**Calculated lattice parameter a and density of states near the Fermi level of crystals of space group P-42m that contain arsenic**

This table brings together 8 crystals of space group P-42m that contain arsenic and reports their lattice parameter a and density of states near the Fermi level, which we compute with PBEsol in VASP.

\begin{tabular}{lrr}
\hline
crystal & a (Å) & DOS within 0.2 eV of the Fermi level (states/eV per atom) \\
\hline
Al4AsPN2 & 4.9433 & 0.2 \\
Al4SbAsN2 & 4.7748 & 0.3 \\
Li2AuAsTe4 & 6.1795 & 0.4 \\
Mg2CdCu3As4 & 5.7735 & 0.5 \\
Al2InAsN4 & 4.6161 & 0.1 \\
Cu2AuAsS4 & 5.4039 & 0.4 \\
AlGa2AsN4 & 4.6046 & 0.2 \\
Al2GaAsN4 & 4.5450 & 0.2 \\
\hline
\end{tabular}

A higher density of states near the Fermi level usually goes with a larger lattice parameter a, although the trend is not strict. Al2GaAsN4 and Al2InAsN4 run against this trend: Al2GaAsN4 has the higher density of states near the Fermi level (0.2 states/eV per atom against 0.1 states/eV per atom), yet its lattice parameter a is smaller, 4.5450 Å against 4.6161 Å. Averaged over the 5 crystals that contain aluminium, the lattice parameter a comes to 4.6968 Å, compared with 5.7856 Å for the rest.

These calculations leave open whether every crystal listed here can be made. Some exist only on paper.